Results for films that contain nitrogen: band gap, electron affinity, ionisation energy and mean nearest-neighbour distance

We look at 11 films that contain nitrogen in this table. The band gap, electron affinity, ionisation energy and mean nearest-neighbour distance were calculated with r2SCAN+D3(BJ)-ATM, using the unnamed code.

| crystal | crystal structure | film | band gap (eV) | electron affinity (eV) | ionisation energy (eV) | mean nearest-neighbour distance (Å) |
|---|---|---|---|---|---|---|
| ScN(001) | rock salt | 20.3 Å | 0.29 | 3.408 | 3.7 | 2.216 |
| YSc2N3(110) | – | 9 Å, Y at the surface | 0.42 | 2.818 | 3.2 | 2.212 |
| InN(10-10) | wurtzite | 9.2 Å | 0.46 | 4.741 | 5.2 | 2.094 |
| Al2GaInN4(100) | I-4 | 11.4 Å | 0.63 | 4.419 | 5.0 | 1.880 |
| TaNO(010) | P2_1/c | 5.1 Å | 0.95 | 2.302 | 3.3 | 1.917 |
| Y2ScInN4(010) | C2/m | 6.7 Å | 1.17 | 2.595 | 3.8 | 2.142 |
| Sc3AlN4(11-20) | R-3m | 6.2 Å | 1.49 | 2.302 | 3.8 | 1.996 |
| ScAlN2(110) | P4/mmm | 15.0 Å | 1.52 | 2.214 | 3.7 | 2.093 |
| ZnAlNO(100) | Pca2_1 | 11.0 Å | 2.18 | 3.488 | 5.7 | 1.826 |
| Hf2CN4(10-11) | P-3m1 | 14.2 Å | 3.00 | 2.736 | 5.7 | 1.709 |
| SiGeN2O(001) | P2_1 | 9.6 Å | 3.17 | 3.505 | 6.7 | 1.691 |

Of all crystals here, SiGeN2O(001) has the highest ionisation energy: 6.7 eV. YSc2N3(110) has the lowest ionisation energy: 3.2 eV. Crystals with a larger mean nearest-neighbour distance tend to have a lower ionisation energy. Take Y2ScInN4(010) and TaNO(010). The mean nearest-neighbour distance of Y2ScInN4(010) is larger, 2.142 Å against 1.917 Å. But its ionisation energy is higher, 3.8 eV against 3.3 eV. Among the crystals that contain scandium, 5 in all, the mean ionisation energy is 3.6 eV. Among the others it is 5.3 eV.